### Calculated minimum direct gaps of crystals of three elements

Using SIESTA 5.4.2 with RPBE, I calculated the minimum direct gaps of 9 crystals of three elements, and these are the values. I used structures that had been relaxed beforehand with PBEsol. The mean atomic mass is not a calculated result but follows from the formula.

```
crystal	minimum direct gap (eV)	mean atomic mass (u)
ZnN2O6 (Pa-3)	3.5	21.04
ZnSe2O5 (Pbcn)	3.0	37.91
MgZn3S4 (P3m1)	2.8	43.59
HfTiO4 (Cmmm)	2.2	48.39
Mg5HgS6 (P3m1)	1.8	42.87
AgPS3 (C2/m)	1.6	47.00
GeSnO4 (P2_1/c)	1.0	42.56
Pb2SeS (R-3m)	0.4	131.36
In2SeS2 (Cc)	0.4	74.55
```

Crystals with a higher mean atomic mass mostly have a smaller minimum direct gap. HfTiO4 and GeSnO4 go against this. HfTiO4 has the higher mean atomic mass of the two (48.39 u against 42.56 u), but its minimum direct gap of 2.2 eV is larger than the 1.0 eV of GeSnO4. The 3 crystals that contain zinc have a mean minimum direct gap of 3.1 eV, the others one of 1.2 eV.